## Calculated degree of spin polarisation near the Fermi level and net spin moment per atom of crystals of four elements

The values in the table come from WC calculations in FLEUR MaX-R8.1 and give the degree of spin polarisation near the Fermi level and net spin moment per atom of 15 crystals of four elements. Before these calculations, the crystal structures are relaxed with PBEsol. We take the mean atomic mass directly from the formula rather than from the calculations.

\begin{tabular}{lrrrr}
\hline
crystal & structure & degree of spin polarisation (\%) & mean atomic mass (u) & net moment per atom (μB) \\
\hline
Fe4CoNi2Pt & P4/mmm & 18.6 & 74.35 & 1.65 \\
MnFeCo3Pd3 & R-3m & 49.3 & 75.86 & 1.53 \\
EuZn2BiP & P3m1 & 71.7 & 104.53 & 1.40 \\
MnCo3Ni3Pt & P-4m2 & 18.6 & 75.36 & 1.12 \\
CdFeSO & R3m & 53.0 & 54.08 & 0.92 \\
Sr2MnFeO6 & P4/mmm & 22.8 & 38.20 & 0.65 \\
FeCo2NiB2 & Cm & 44.8 & 42.34 & 0.60 \\
Li2MnCoO4 & I-4m2 & 19.0 & 23.97 & 0.51 \\
VCuSeS & Pmm2 & 99.6 & 56.38 & 0.50 \\
Sr2CoTeO6 & I4/m & 99.7 & 45.78 & 0.30 \\
Ba2CoWO6 & Fm-3m & 99.9 & 61.34 & 0.30 \\
Li2HfVO4 & P4/mmm & 46.4 & 38.41 & 0.23 \\
Fe2CoPtB4 & Pm & 48.0 & 51.12 & 0.12 \\
Al4Co2NiIr & Pmm2 & 10.4 & 59.59 & 0.09 \\
NiPt2RuSi4 & Pm & 0.3 & 82.78 & 0.03 \\
\hline
\end{tabular}

The degree of spin polarisation near the Fermi level is highest for Ba2CoWO6, at 99.9 %, and lowest for NiPt2RuSi4, at 0.3 %. Across the table, the net spin moment per atom gives no clear indication of the degree of spin polarisation near the Fermi level. The mean degree of spin polarisation near the Fermi level is 18.5 % among the 5 crystals that contain nickel and 60.9 % among the others.

Whether every crystal in this list can be made remains open, since calculations like these do not address it. Some are known only on paper.